Current results on distance to the site's neighbours and maximum atomic spin moment for point defects in crystals that contain niobium

This report covers 7 point defects in crystals that contain niobium. For each of them I calculated the distance to the site's neighbours and maximum atomic spin moment with PBE in VASP 6.6.1, and the table gives the values.

```
crystal    crystal structure                                           defect  mean distance to neighbours (Å)  max. spin moment of an atom (μB)
TaNbAl6               P4/mmm                       Fe-doped, cell of 32 atoms                           2.8025                               2.7
NbAl10Mo                P312                       Fe-doped, cell of 36 atoms                           2.7922                               2.5
NbCo2               I4_1/amd  6.25% Mn, −1% biaxial strain in the (001) plane                           2.3558                               1.5
Ta3NbO10                  Cm                                             5% N                           2.0183                               0.5
TaNbO5                Pmc2_1                                            10% N                           2.0051                               0.5
KNbF6               P4_2/mcm                       Sn-doped, cell of 32 atoms                           2.0032                               0.1
Li2NbBiO6                R-3                       Ti-doped, cell of 40 atoms                           1.9782                               0.1
```

Among these results, Ti-doped Li2NbBiO6 has the smallest distance to the site's neighbours (1.9782 Å) and Fe-doped TaNbAl6 the largest distance to the site's neighbours (2.8025 Å). As far as I can see, the maximum atomic spin moment tends to follow the distance to the site's neighbours: where the distance to the site's neighbours is larger, the maximum atomic spin moment is usually larger too. The 3 crystals that contain oxygen have a mean distance to the site's neighbours of 2.0005 Å, while the others average 2.4884 Å.